The table lists the maximum atomic spin moment and gap between filled and empty levels of 10 point defects in crystals that contain oxygen, calculated with rSCAN in VASP. All structures used here had been relaxed beforehand with r2SCAN.

<table>
<tr><th>crystal</th><th>crystal structure</th><th>defect</th><th>max. spin moment of an atom (μB)</th><th>gap between filled and empty levels (eV)</th></tr>
<tr><td>MnWO4</td><td>P2/c</td><td>W vacancy, cell of 23 atoms</td><td>3.8</td><td>0.3</td></tr>
<tr><td>BiVO4</td><td>I4_1/a</td><td>Zr-doped, cell of 24 atoms</td><td>0.9</td><td>0.2</td></tr>
<tr><td>ZrO2</td><td>P4_2/nmc</td><td>Zr vacancy, cell of 23 atoms</td><td>0.7</td><td>1.0</td></tr>
<tr><td>GeSn3O8</td><td>R-3</td><td>Sn vacancy, cell of 23 atoms</td><td>0.6</td><td>0.3</td></tr>
<tr><td>SiGeO4</td><td>P2_1/c</td><td>Ge vacancy, cell of 35 atoms</td><td>0.6</td><td>0.0</td></tr>
<tr><td>K2TaNbO6</td><td>Fm-3m</td><td>Nb vacancy, cell of 39 atoms</td><td>0.5</td><td>0.0</td></tr>
<tr><td>CdSnO3</td><td>R32</td><td>Ag-doped, cell of 30 atoms</td><td>0.4</td><td>0.0</td></tr>
<tr><td>MgZnO2</td><td>Cm</td><td>Mg vacancy (site 1 of 3), cell of 35 atoms</td><td>0.3</td><td>0.0</td></tr>
<tr><td>SrAu2O4</td><td>I4_1/a</td><td>Au interstitial, cell of 29 atoms</td><td>0.2</td><td>0.1</td></tr>
<tr><td>InCuO2</td><td>R-3m</td><td>Zn-doped, cell of 28 atoms</td><td>0.1</td><td>0.0</td></tr>
</table>

As a tendency, the maximum atomic spin moment was larger for crystals with a larger gap between filled and empty levels. Against this tendency, the maximum atomic spin moment of the Au interstitial in SrAu2O4 (0.2 μB) was smaller than that of the Ge vacancy in SiGeO4 (0.6 μB), even though its gap between filled and empty levels was larger (0.1 eV against 0.0 eV). The calculated maximum atomic spin moment was largest for the W vacancy in MnWO4 (3.8 μB) and smallest for Zn-doped InCuO2 (0.1 μB).